## Table of density of states near the Fermi level and density for crystals of space group R-3m that contain silver

This table covers 6 crystals of space group R-3m that contain silver. Listed are density of states near the Fermi level and density, calculated at the vdW-DF-cx level with SIESTA 5.4.2.

| crystal | DOS within 0.2 eV of the Fermi level (states/eV per atom) | density (g/cm³) |
|---|---|---|
| Lu4Ag2AuIr | 0.569 | 13.23 |
| Lu4Ag2AuPt | 0.533 | 13.05 |
| Lu4Ag2AuRu | 0.552 | 12.33 |
| CuAg | 0.276 | 9.83 |
| ZnAg | 0.276 | 9.21 |
| LiAg | 0.322 | 6.00 |

The table shows a tendency for density of states near the Fermi level to be higher where density is higher. CuAg and LiAg do not fit this pattern. Density is higher for CuAg (9.83 g/cm³ against 6.00 g/cm³), while its density of states near the Fermi level is lower (0.276 states/eV per atom against 0.322 states/eV per atom).

Some of these crystals exist only on paper. Calculations of this kind cannot show whether all of them can be made.